Computed maximum shift of a host atom, density of states near the Fermi level, outward shift of the neighbours and defect formation energy for a set of molybdenum vacancies

Calculations with r2SCAN in the unnamed plane-wave code provide the maximum shift of a host atom, density of states near the Fermi level, outward shift of the neighbours and defect formation energy of 6 molybdenum vacancies, which are set out in the table below.

| crystal | crystal structure | defect | max. shift of a host atom (Å) | DOS within 0.4 eV of the Fermi level (states/eV per atom) | mean outward shift of neighbours (Å) | defect formation energy (eV) |
|---|---|---|---|---|---|---|
| WMo2C3 | P-6m2 | Mo vacancy, cell of 23 atoms | 0.095 | 0.3 | 0.090 | 6.1 |
| MoSiC2 | P3m1 | Mo vacancy (site 2 of 2), cell of 31 atoms | 0.138 | 0.4 | 0.027 | 3.4 |
| TiMo | Cmmm | Mo vacancy, cell of 31 atoms | 0.163 | 1.1 | -0.018 | 2.9 |
| MoB2 | P6_3/mmc | Mo vacancy, cell of 47 atoms | 0.083 | 0.3 | -0.041 | 1.9 |
| CrMo3N4 | P-6m2 | Mo vacancy (site 1 of 2), cell of 31 atoms | 0.168 | 0.5 | 0.041 | 1.4 |
| W3Mo2N5 | Cm | Mo vacancy (site 1 of 2), cell of 29 atoms | 0.120 | 0.4 | 0.032 | -1.7 |

The largest maximum shift of a host atom in the table is found for the Mo vacancy in CrMo3N4, namely 0.168 Å, and the smallest for the Mo vacancy in MoB2, namely 0.083 Å. In most cases, a crystal whose density of states near the Fermi level is higher than that of another also has the larger maximum shift of a host atom of the two, though some pairs depart from this pattern. An exception can be seen in the Mo vacancy in TiMo compared with the Mo vacancy in CrMo3N4, since the Mo vacancy in TiMo has a higher density of states near the Fermi level (1.1 states/eV per atom as opposed to 0.5 states/eV per atom) but a smaller maximum shift of a host atom (0.163 Å as opposed to 0.168 Å).